Computed maximum gap near the Fermi level and distance to the site's neighbours across point defects in crystals that contain molybdenum

Below are 6 point defects in crystals that contain molybdenum with their maximum gap near the Fermi level and distance to the site's neighbours, as calculated using VASP 6.6.1 with r2SCAN+rVV10.

| crystal | crystal structure | defect | max. gap near the Fermi level (eV) | mean distance to neighbours (Å) |
|---|---|---|---|---|
| W3MoTe8 | Imm2 | 12.5% Bi | 0.29 | 2.885 |
| WMoTe4 | P-6m2 | I-doped, cell of 24 atoms | 0.63 | 2.788 |
| Mo2Te3Se | Pmm2 | Sb-doped, cell of 24 atoms | 0.59 | 2.772 |
| MoTe2 | P6_3/mmc | 6.25% Sb | 0.42 | 2.736 |
| WMo3Te7Se | P3m1 | Cr-doped, cell of 48 atoms | 0.64 | 2.644 |
| WMoSe2S2 | P-6m2 | As-doped, cell of 24 atoms | 0.75 | 2.535 |

As a general tendency, a larger distance to the site's neighbours goes with a smaller maximum gap near the Fermi level in this table. One exception: I-doped WMoTe4 has the larger distance to the site's neighbours (2.788 Å against 2.736 Å for MoTe2 with 6.25% Sb), yet its maximum gap near the Fermi level (0.63 eV) is larger than that of MoTe2 with 6.25% Sb (0.42 eV).